## Mean nearest-neighbour distance, shear modulus, Poisson's ratio and bulk modulus of crystals of space group Pm

So we have 19 crystals of space group Pm. For each, the table shows the mean nearest-neighbour distance, shear modulus, Poisson's ratio and bulk modulus, calculated with SevenNet-0+D3(BJ). The code was SevenNet.

| crystal | mean nearest-neighbour distance (Å) | shear modulus (GPa) | Poisson's ratio | bulk modulus (GPa) |
|---|---|---|---|---|
| Li8Ge2SO7 | 1.87 | 36.79 | 0.281 | 72 |
| InSb3Te5Se | 2.96 | 11.35 | 0.379 | 43 |
| GaIn3Se2S2 | 2.50 | 13.96 | 0.309 | 32 |
| Mo2TeSeS2 | 2.47 | 16.08 | 0.368 | 56 |
| MgCd2HgTe4 | 2.80 | 8.28 | 0.400 | 38 |
| Mg2CdSnO4 | 2.09 | 39.15 | 0.322 | 97 |
| ScBi2SbTe4Se2 | 2.89 | 11.59 | 0.359 | 37 |
| W4Te3S5 | 2.49 | 15.09 | 0.360 | 49 |
| Mo4Te3Se5 | 2.57 | 16.66 | 0.356 | 52 |
| MgCdHg2Te4 | 2.80 | 7.63 | 0.408 | 39 |
| Hf2Ti2BrN4Cl3 | 2.20 | 24.13 | 0.240 | 38 |
| CaHfTiPbO6 | 2.03 | 48.04 | 0.313 | 113 |
| HfTiBrN2Cl | 2.21 | 24.81 | 0.246 | 41 |
| Sb4SeS3I4 | 2.75 | 8.61 | 0.320 | 21 |
| Ga3In5Se5S3 | 2.50 | 13.92 | 0.317 | 33 |
| Sb2AsPO8 | 1.70 | 18.94 | 0.270 | 35 |
| MgZnSn2O6 | 2.04 | 42.59 | 0.375 | 156 |
| Ga2BP3 | 2.13 | 33.36 | 0.338 | 92 |
| Mo4TeSe7 | 2.55 | 16.77 | 0.367 | 58 |

- For the mean nearest-neighbour distance, the two ends are InSb3Te5Se at 2.96 Å and Sb2AsPO8 at 1.70 Å.
- Now compare the mean nearest-neighbour distance with the shear modulus. A larger mean nearest-neighbour distance mostly comes with a lower shear modulus.
- The trend isn't perfect. Compare Mg2CdSnO4 with Sb2AsPO8. Mean nearest-neighbour distance: 2.09 Å and 1.70 Å. Shear modulus: 39.15 GPa and 18.94 GPa. So Mg2CdSnO4 has the larger mean nearest-neighbour distance, but its shear modulus is higher.